Below are 10 point defects in crystals that contain nitrogen. Their substitution energy and maximum gap near the Fermi level come from r2SCAN+rVV10 calculations carried out in the unnamed code.

```
crystal     crystal structure                      defect  substitution energy (eV)  max. gap near the Fermi level (eV)
ZnCN2                   I-42d  As-doped, cell of 32 atoms                      2.42                                 3.0
BN                        R3m   C-doped, cell of 64 atoms                      4.40                                 3.0
AlN               zinc blende  Te-doped, cell of 54 atoms                      9.80                                 1.8
ZnGaNO                 Pca2_1   P-doped, cell of 32 atoms                      1.80                                 1.5
Hf3N4                   I-43d  Mg-doped, cell of 56 atoms                      4.69                                 1.5
MnCN2                    R-3m   S-doped, cell of 32 atoms                      2.90                                 1.4
GaN                  wurtzite  Ni-doped, cell of 36 atoms                      3.01                                 1.1
AlGa2In3N6                 Cm  Si-doped, cell of 36 atoms                     -0.52                                 1.1
ScAlN2                  P-3m1  Ti-doped, cell of 48 atoms                      0.21                                 0.4
GaAlN2                   P3m1  Si-doped, cell of 48 atoms                      7.04                                 0.3
```

The substitution energy and the maximum gap near the Fermi level vary here without a clear connection. Averaged over the 4 crystals that contain aluminium, the maximum gap near the Fermi level is 0.9 eV. For the remaining crystals the mean is 1.9 eV.